Elastic constant C12, elastic constant C44, lattice parameter a and elastic constant C11 of crystals of space group Pa-3

The table lists the elastic constant C12, elastic constant C44, lattice parameter a and elastic constant C11 of 6 crystals of space group Pa-3, calculated with rVV10 in the unnamed code.

```
crystal  C12 (GPa)  C44 (GPa)  a (Å)  C11 (GPa)
PdS2          95.8         30  6.016       83.8
PdSe2         75.2         23  6.336       97.1
CS2            7.3          4  6.746       11.9
PdTe2         55.3         22  6.770      100.7
Se2C           7.9          5  7.029       13.2
Te2C           8.7          4  7.472       14.3
```

- The lattice parameter a ranges from 6.016 Å for PdS2 to 7.472 Å for Te2C.
- The lattice parameter a and the elastic constant C44 tend to move in opposite directions: a larger lattice parameter a usually comes with a lower elastic constant C44.
- Compare Se2C with CS2: the lattice parameter a is 7.029 Å for Se2C and 6.746 Å for CS2, while the elastic constant C44 is 5 GPa and 4 GPa. So the crystal with the larger lattice parameter a here has the higher elastic constant C44.
- The lattice parameter a grows steadily as we replace one element by the next one down its group: PdS2 6.016 Å, PdSe2 6.336 Å, PdTe2 6.770 Å.
- Splitting the table, we find a mean lattice parameter a of 6.374 Å for the 3 crystals that contain palladium and of 7.082 Å for all others.